# A comparison of defect formation energy and maximum gap near the Fermi level across point defects in crystals that contain germanium

This table collects calculated defect formation energy and maximum gap near the Fermi level for 13 point defects in crystals that contain germanium. The calculations were carried out in CP2K 2026.2 with LDA.

| crystal | crystal structure | defect | defect formation energy (eV) | max. gap near the Fermi level (eV) |
|---|---|---|---|---|
| SiGe3 | P6_3mc | Si-on-Ge antisite (next to 1 Ge and 3 Si), cell of 32 atoms | -0.10 | 0.291 |
| Ge2SiN4 | Pm | Ge-on-Si antisite (site 2 of 2), cell of 28 atoms | 2.18 | 3.296 |
| SiGeN2O | Cm | O vacancy (next to 2 Ge), cell of 29 atoms | 3.64 | 3.255 |
| Mg2TiGeO6 | R3 | Cu interstitial, cell of 41 atoms | 4.26 | 1.264 |
| Si3Ge3N8 | C2 | O interstitial, cell of 29 atoms | 0.96 | 2.901 |
| GeBi2Te4 | R3m | Ge-on-Bi antisite (site 2 of 2), cell of 28 atoms | 0.35 | 0.377 |
| Si2Ge | C2/m | Ge-on-Si antisite (next to 2 Ge and 2 Si), −3% biaxial strain in the (001) plane, cell of 36 atoms | 0.07 | 0.261 |
| Si5GeN8 | I-4 | Si vacancy (site 2 of 2), cell of 27 atoms | 10.74 | 2.774 |
| GeBiSbTe4 | R3m | Sb vacancy, cell of 27 atoms | 1.02 | 0.281 |
| ScGe2SbTe5 | P3m1 | Sb vacancy, cell of 35 atoms | 1.26 | 0.473 |
| SiGe4Sn | Cm | Sn-on-Ge antisite (site 8 of 8), cell of 36 atoms | 0.17 | 0.247 |
| ZrSi2Ge2SnN8 | Pm | Zr-on-Si antisite (site 2 of 2), cell of 28 atoms | 0.58 | 2.209 |
| Ge3TeSeS | Cm | S-on-Se antisite, cell of 24 atoms | -0.18 | 0.334 |

In most cases a higher defect formation energy goes with a larger maximum gap near the Fermi level. One exception concerns the Cu interstitial in Mg2TiGeO6 and the O interstitial in Si3Ge3N8. The defect formation energy is higher for the Cu interstitial in Mg2TiGeO6 (4.26 eV) than for the O interstitial in Si3Ge3N8 (0.96 eV), while the maximum gap near the Fermi level of the Cu interstitial in Mg2TiGeO6, at 1.264 eV, is smaller than that of the O interstitial in Si3Ge3N8, at 2.901 eV. The Si vacancy in Si5GeN8 comes out with the highest defect formation energy in the table, 10.74 eV, whilst the S-on-Se antisite in Ge3TeSeS has the lowest defect formation energy, -0.18 eV. Taking the 5 crystals that contain nitrogen on their own gives a mean defect formation energy of 3.62 eV, while the rest of the table averages 0.86 eV. Only neutral defects are considered, and their energies assume that atoms are exchanged with the pure elements.